Crystals of space group Pnma: calculated lattice parameter b and lattice parameter a

We calculated the lattice parameter b and lattice parameter a for 6 crystals of space group Pnma and collected the results in the table below. The method was r2SCAN+D4, and the program was VASP.

```
crystal  b (Å)  a (Å)
HgO       5.51   6.69
BiSI      4.18   8.64
SbSeI     4.15   8.89
BiSBr     4.06   8.25
BiSeCl    4.02   7.18
BiSCl     3.99   7.82
```

Looking down the lattice parameter a column, we found the largest value for SbSeI (8.89 Å) and the smallest for HgO (6.69 Å). We looked for a trend between the lattice parameter a and the lattice parameter b and did not find one in this table.